Calculated density, mean nearest-neighbour distance and band gap: crystals of space group I4/mcm

Calculated density, mean nearest-neighbour distance and band gap are given here for 8 crystals of space group I4/mcm. The method is r2SCAN+D3(BJ)-ATM, and the program is the unnamed code.

| crystal | density (g/cm³) | mean nearest-neighbour distance (Å) | band gap (eV) |
|---|---|---|---|
| Th2Tl | 11.994 | 3.2401 | 0.0 |
| Th2Ag | 11.449 | 3.1015 | 0.0 |
| Th2In | 10.537 | 3.2075 | 0.0 |
| Th2Al | 9.764 | 3.0802 | 0.0 |
| SrTiO3 | 5.148 | 2.0939 | 2.3 |
| KBa4Sb3O | 4.960 | 2.8584 | 1.3 |
| KBa4P3O | 4.418 | 2.6618 | 1.6 |
| CaTiO3 | 4.068 | 2.0372 | 2.8 |

The 4 crystals that contain oxygen have a mean band gap of 2.0 eV. For the others the mean is 0.0 eV. The mean nearest-neighbour distance and the band gap tend to move in opposite directions in this table.